I used the unnamed code with PBE to calculate the densities for 9 crystals that contain hydrogen. The table gives the values I obtained. Unlike the other columns, the mean atomic mass comes from the formula and not from the calculations.

\begin{tabular}{lrrr}
\hline
crystal & structure & density (g/cm³) & mean atomic mass (u) \\
\hline
TiH6 & Fm-3m & 2.32 & 8 \\
Na2HF & P-6m2 & 2.02 & 16 \\
Mg4H & Cmmm & 1.32 & 20 \\
MoH3 & P-3m1 & 5.87 & 25 \\
TaH5 & P4/mmm & 5.24 & 31 \\
CsH2 & P4/nmm & 3.63 & 45 \\
Mo3H & I-4m2 & 9.51 & 72 \\
LaTl3H6 & P4/mmm & 7.45 & 76 \\
HfH & NiAs type & 12.57 & 90 \\
\hline
\end{tabular}

The density ranges from 1.32 g/cm³ for Mg4H to 12.57 g/cm³ for HfH. There is a rough trend in the table. The crystals with a higher mean atomic mass usually also have a higher density. I noticed at least one case that does not fit. With 20 u, the mean atomic mass of Mg4H is higher than the 8 u of TiH6, but the density of Mg4H is lower, at 1.32 g/cm³ against 2.32 g/cm³. Density is the mean atomic mass divided by the volume per atom. For Mg4H the volume per atom is 24.69 Å³, and for TiH6 it is 5.51 Å³. This is why Mg4H is less dense than TiH6, even though its atoms are heavier. CsH2 is another exception: its mean atomic mass is higher than that of MoH3 (45 u against 25 u), but its density is lower (3.63 g/cm³ against 5.87 g/cm³). I found that CsH2 is the less dense crystal even though its atoms are heavier than those of MoH3. This is because each atom in CsH2 takes up 20.59 Å³, while in MoH3 it takes up 7.00 Å³. As density is mean atomic mass over volume per atom, the extra room is the reason.